Covered here: 9 arsenic-doped crystals, each with its distance to the site's neighbours, change in volume per atom and substitution energy as calculated by PBE+D3(BJ) in VASP.

```
crystal     crystal structure                                                                defect  mean distance to neighbours (Å)  change in volume (%)  substitution energy (eV)
PtSnSe2S2                P3m1                                            As-doped, cell of 36 atoms                             2.46                −1.306                      0.66
VSe2                CdI2 type                                            As-doped, cell of 27 atoms                             2.50                −1.404                      0.97
TaWSe4                  P-6m2                                            As-doped, cell of 24 atoms                             2.55                −0.759                      1.49
TiMoTe2Se2              P-6m2  As-doped, −0.8% biaxial strain in the (0001) plane, cell of 24 atoms                             2.56                −0.865                      1.07
NbTeSe                  P-6m2                                            As-doped, cell of 36 atoms                             2.56                −0.085                      1.39
MoSnS4                   Pmmn                                            As-doped, cell of 24 atoms                             2.57                 2.033                      1.18
HfSeS                   P-6m2                                            As-doped, cell of 24 atoms                             2.61                 1.122                      1.96
Bi3Se4                   R-3m                                            As-doped, cell of 28 atoms                             2.78                −1.994                      0.79
ZrSnS4                   P2/m                                            As-doped, cell of 24 atoms                             2.85                −0.575                      2.27
```

Substitution energy and change in volume per atom tend to rise together here: where the substitution energy is higher, the change in volume per atom is usually larger too. For As-doped ZrSnS4 (substitution energy 2.27 eV, change in volume per atom −0.575 %) and As-doped MoSnS4 (substitution energy 1.18 eV, change in volume per atom 2.033 %), the tendency fails: the higher substitution energy belongs to As-doped ZrSnS4, yet its change in volume per atom is smaller.

Each defect is neutral, and its energy assumes atoms exchanged with the pure elements.